The table lists the density of states near the Fermi level and substitution energy of 16 zirconium-doped crystals that contain aluminium, calculated with r2SCAN in the unnamed code.

\begin{tabular}{lrrrr}
\hline
crystal & crystal structure & defect & DOS within 0.4 eV of the Fermi level (states/eV per atom) & substitution energy (eV) \\
\hline
TaNbAl6 & Cmmm & Zr-doped, −0.75\% biaxial strain in the (010) plane, cell of 32 atoms & 0.174 & 0.099 \\
TaAl3 & I4/mmm & Zr-doped, cell of 36 atoms & 0.185 & -0.445 \\
Ti3AlC2 & P6\_3/mmc & Zr-doped, cell of 48 atoms & 0.297 & 0.453 \\
Ti3Ta3Al2C4 & P3m1 & Zr-doped, cell of 48 atoms & 0.328 & 0.332 \\
TiAlCu2 & Heusler & Zr-doped, cell of 32 atoms & 0.407 & -0.101 \\
TiAl2 & I4\_1/amd & Zr-doped, cell of 24 atoms & 0.407 & -0.083 \\
YAl2 & cubic Laves & Zr-doped, cell of 24 atoms & 0.441 & 0.214 \\
CaAl2Ni3 & P6/mmm & Zr-doped, cell of 36 atoms & 0.462 & -0.229 \\
Ti3Al8W & Amm2 & Zr-doped, cell of 36 atoms & 0.464 & -0.071 \\
ScAl2 & cubic Laves & Zr-doped, cell of 24 atoms & 0.469 & -0.232 \\
ScAl & CsCl type & Zr-doped, cell of 32 atoms & 0.473 & 0.277 \\
TiAl3 & Cu3Au type & Zr-doped, cell of 32 atoms & 0.502 & -0.266 \\
Ti3AlC & Pm-3m & Zr-doped, cell of 40 atoms & 0.640 & 0.434 \\
Ti4Al3Ga & Pmmm & Zr-doped, cell of 32 atoms & 0.747 & 0.084 \\
TiAl & P4/mmm & Zr-doped, cell of 32 atoms & 0.814 & 0.095 \\
Ti3Mn8Al & P3m1 & Zr-doped, cell of 36 atoms & 1.055 & 0.423 \\
\hline
\end{tabular}

At 1.055 states/eV per atom, the density of states near the Fermi level of Zr-doped Ti3Mn8Al is the highest in the set. Zr-doped TaNbAl6 has the lowest, 0.174 states/eV per atom. In this set the density of states near the Fermi level does not follow the substitution energy in any clear way. The 3 crystals that contain tantalum have a mean density of states near the Fermi level of 0.229 states/eV per atom, the others 0.552 states/eV per atom.